## Computed volume per atom, Poisson's ratio and shear modulus for a set of crystals of two elements

With UPET, the volume per atom, Poisson's ratio and shear modulus were computed at the PET-MAD-S 1.6+D3(BJ) level for 13 crystals of two elements, which are collected in the following table.

| crystal | structure | volume per atom (Å³) | Poisson's ratio | shear modulus (GPa) |
|---|---|---|---|---|
| MgI2 | R-3m | 33.9 | 0.2391 | 11.4 |
| MgBr2 | R-3m | 26.5 | 0.2410 | 12.7 |
| SnSe2 | CdI2 type | 26.1 | 0.2786 | 19.3 |
| ZnTe | P6_222 | 25.4 | 0.2635 | 31.3 |
| SiSe2 | I-42d | 25.3 | 0.2276 | 19.3 |
| ZrS3 | P2_1/m | 20.8 | 0.2223 | 26.0 |
| TiS3 | P2_1/m | 18.4 | 0.2445 | 25.4 |
| SrO | rock salt | 17.0 | 0.2308 | 61.1 |
| OsP2 | Pnnm | 14.5 | 0.1293 | 176.5 |
| WO2 | P6_3/mmc | 11.8 | 0.2276 | 59.6 |
| HfO2 | Pa-3 | 11.4 | 0.3128 | 109.5 |
| TiO2 | Pa-3 | 9.5 | 0.3090 | 117.3 |
| Si3N4 | Fd-3m | 8.2 | 0.1583 | 262.6 |

The volume per atom and the shear modulus largely run in opposite directions: the higher the shear modulus, the smaller the volume per atom in most cases. An exception to this tendency is ZnTe: its shear modulus is higher than that of TiS3 (31.3 GPa against 25.4 GPa), yet its volume per atom is larger (25.4 Å³ against 18.4 Å³). At the upper end of the range of volume per atom lies MgI2 with 33.9 Å³. At the lower end lies Si3N4 with 8.2 Å³.